### Band gaps for a set of crystals that contain zinc

For 12 crystals that contain zinc, we calculated band gaps with HSE06@PBE, using GPAW 26.7.0. The results are given in the following table. Before these calculations, all structures were relaxed with PBEsol. Unlike the other columns, the mean atomic mass is taken from the formula and not from the calculations.

| crystal | structure | band gap (eV) | mean atomic mass (u) |
|---|---|---|---|
| Mg3ZnO4 | Cmmm | 5.288 | 25 |
| Mg5ZnO6 | Cmmm | 4.745 | 24 |
| Zn2SnO4 | Pbam | 3.067 | 45 |
| ZnSnO3 | R3c | 3.044 | 46 |
| MgZn3Se4 | P3m1 | 2.519 | 67 |
| Zr2ZnPbS6 | Pmm2 | 2.218 | 65 |
| MgZnTe2 | R3m | 2.195 | 86 |
| Zn4Te3S | P-43m | 1.955 | 85 |
| Zn2BeHgTe4 | I-42m | 1.876 | 106 |
| ZnCd3Se4 | P3m1 | 1.504 | 90 |
| Zn6TeS5 | P3m1 | 1.027 | 57 |
| ZnPbTe2 | P-4m2 | 0.580 | 132 |

The largest band gap in the table belongs to Mg3ZnO4, at 5.288 eV, and the smallest to ZnPbTe2, at 0.580 eV. There is a general tendency for the band gap to be smaller in crystals whose mean atomic mass is higher. An exception is found in MgZnTe2 and Zn6TeS5. The mean atomic mass is 86 u for MgZnTe2 and 57 u for Zn6TeS5, so MgZnTe2 has the higher mean atomic mass, while its band gap, 2.195 eV, is larger than that of Zn6TeS5, 1.027 eV. Crystals that contain oxygen, of which there are 4, show a mean band gap of 4.036 eV, while the other crystals average 1.734 eV.